## Calculated effective hole mass and bulk modulus for crystals that contain gold

The table below lists effective hole mass and bulk modulus for 9 crystals that contain gold, calculated with PBEsol in Quantum ESPRESSO 7.5.

| crystal | structure | hole mass (mₑ) | bulk modulus (GPa) |
|---|---|---|---|
| CsAu | CsCl type | 0.14 | 15 |
| Na6AgAuO2 | Fm-3m | 0.42 | 33 |
| Sr2AuP | Heusler | 0.15 | 51 |
| ScAuS2 | R-3m | 0.39 | 70 |
| GaAuS2 | R-3m | 0.53 | 81 |
| AlAuS2 | R-3m | 0.60 | 86 |
| TiInAu | half-Heusler | 0.96 | 119 |
| AuIrS2 | R-3m | 0.59 | 134 |
| ScAuO2 | P6_3/mmc | 0.61 | 151 |

There is a tendency for effective hole mass and bulk modulus to go up together, with some exceptions. For Na6AgAuO2 and Sr2AuP the order is different: Na6AgAuO2 has the larger effective hole mass (0.42 mₑ versus 0.15 mₑ), while its bulk modulus (33 GPa) is lower than that of Sr2AuP (51 GPa).

AlAuS2 and ScAuO2 have nearly the same effective hole mass (0.60 mₑ and 0.61 mₑ), but their bulk moduli differ clearly, 86 GPa against 151 GPa. ScAuO2 has the highest bulk modulus here, at 151 GPa, and CsAu the lowest, at 15 GPa.